## Calculated electron affinity and effective hole mass for single layers

Below are the electron affinity and effective hole mass of 13 single layers. Each value was computed with rev-vdW-DF2 in VASP.

```
crystal    electron affinity (eV)  hole mass (mₑ)
Ga2SeS                        4.1             3.0
Sn2SbS2I3                     4.5             2.2
MoO3                          7.0             1.2
MgH2O2                        1.6             1.1
ScHO2                         1.6             0.8
WMoTe4                        3.9             0.6
SnPS3                         4.3             0.5
WSe2                          3.7             0.5
WS2                           4.0             0.4
GeS                           3.5             0.3
GeSe                          3.5             0.2
Hf2Se3S                       5.2             0.2
ZrHf2Se6                      5.2             0.2
```

In this set of crystals, effective hole mass and electron affinity appear to be unrelated.